The values of volume per atom and density shown here for 9 crystals of three elements were obtained from calculations with PBE, run in VASP. The mean atomic mass is not a result of the calculations, but follows directly from the chemical formula.

```
crystal   structure  volume per atom (Å³)  mean atomic mass (u)  density (g/cm³)
Nd3Si2I         R3m                 33.37                 102.6              5.1
ZrWSe3        F-43m                 24.61                 102.4              6.9
Ca3TlRh    P6_3/mmc                 30.29                  85.5              4.7
Ga2InAs3       Imm2                 25.67                  79.8              5.2
In4B2As      I4/mmm                 24.31                  79.4              5.4
MgCdSe        P-6m2                 23.66                  71.9              5.0
Ti5MoSi       P-6m2                 16.53                  51.9              5.2
Al4Co3Ni       Pmmm                 11.77                  42.9              6.1
CuMoH6        F-43m                  7.44                  20.7              4.6
```

Knowing the density of a crystal in this set says little about its mean atomic mass. The highest density in the table belongs to ZrWSe3 (6.9 g/cm³), the lowest to CuMoH6 (4.6 g/cm³).